Here we have 6 films that contain caesium. For each one the table gives the electron affinity, band gap and ionisation energy. These are calculated values, from optB88-vdW runs in CP2K. Before these calculations, each structure was relaxed with PBEsol.

```
crystal        crystal structure                     film  electron affinity (eV)  band gap (eV)  ionisation energy (eV)
CsScF4(100)                I-4m2                   12.2 Å                    2.63          5.377                     8.0
Cs2HfCl6(111)              Fm-3m                    6.0 Å                    2.67          4.393                     7.1
CsRbCl2(001)                   –  14 Å, Rb at the surface                    1.62          4.533                     6.2
CsTlCl2(001)                   –  14 Å, Tl at the surface                    2.89          3.410                     6.3
CsCl(001)                      –  14 Å, Cs at the surface                    1.28          4.632                     5.9
CsAgCl2(001)                   –  14 Å, Ag at the surface                    5.14          2.109                     7.3
```

Now compare electron affinity and band gap. Crystals with a larger electron affinity mostly have a smaller band gap. This is a tendency, not a strict rule. Here is a case that breaks the rule. CsScF4(100) has an electron affinity of 2.63 eV, CsRbCl2(001) one of 1.62 eV. So the electron affinity is larger for CsScF4(100). Its band gap is 5.377 eV, though, and that is larger than 4.533 eV for CsRbCl2(001).